Mean nearest-neighbour distance and surface energy of films with (11-20) faces

Data: mean nearest-neighbour distance and surface energy of 9 films with (11-20) faces, each value calculated in MACE 0.3.16 with MACE-MPA-0.

```
crystal,crystal structure,film,mean nearest-neighbour distance (Å),surface energy (J/m²)
ZnSiN2(11-20),R-3m,8.5 Å,1.8620,0.9
TiSiC2(11-20),R3m,6.4 Å,1.8631,1.9
ZrHfN2(11-20),P-6m2,9.4 Å,2.1965,2.2
Ga2AsP(11-20),P3m1,7.8 Å,2.3795,0.6
MoP(11-20),WC type,11.2 Å,2.4049,2.2
FeNi(11-20),WC type,8.6 Å,2.4461,2.6
Ni2SbTe2(11-20),P6_3/mmc,3.9 Å,2.4709,0.6
CoPd(11-20),R-3m,6.6 Å,2.5112,1.7
LaCuAg(11-20),P-6m2,11.5 Å,2.8237,0.8
```

Between the surface energy and the mean nearest-neighbour distance there is no clear relation in this data.